## Films with (0001) faces that contain aluminium: calculated surface energy and density of states near the Fermi level

All entries in the table below, the surface energy and density of states near the Fermi level of 9 films with (0001) faces that contain aluminium, are results of calculations with PBE performed in VASP 6.6.1.

```
crystal         crystal structure    film  surface energy (J/m²)  DOS within 0.2 eV of the Fermi level (states/eV per atom)
Al3Pt2(0001)                P-3m1  15.7 Å                   1.45                                                       0.18
Al3Pd2(0001)                P-3m1  20.9 Å                   1.42                                                       0.24
Al3Ni2(0001)                P-3m1  19.6 Å                   1.67                                                       0.27
AlCo2Si2(0001)              P-3m1  13.9 Å                   1.61                                                       0.28
Al3Cu2(0001)                P-3m1  10.1 Å                   1.21                                                       0.43
MgAl2(0001)             CdI2 type  21.5 Å                   0.92                                                       0.43
Al(0001)                 P6_3/mmc  11.7 Å                   0.84                                                       0.44
Al3In(0001)              P6_3/mmc  12.8 Å                   0.50                                                       0.47
Li3Al2(0001)                 R-3m   4.7 Å                   0.75                                                       0.57
```

There is a general tendency for the density of states near the Fermi level to be lower where the surface energy is higher. Compare Al3Ni2(0001) with Al3Pt2(0001). Although Al3Ni2(0001) has the higher surface energy (1.67 J/m² versus 1.45 J/m²), its density of states near the Fermi level of 0.27 states/eV per atom is higher than that of Al3Pt2(0001), which is 0.18 states/eV per atom. Of the crystals in the table, Al3Ni2(0001) has the highest surface energy, at 1.67 J/m², and Al3In(0001) the lowest, at 0.50 J/m².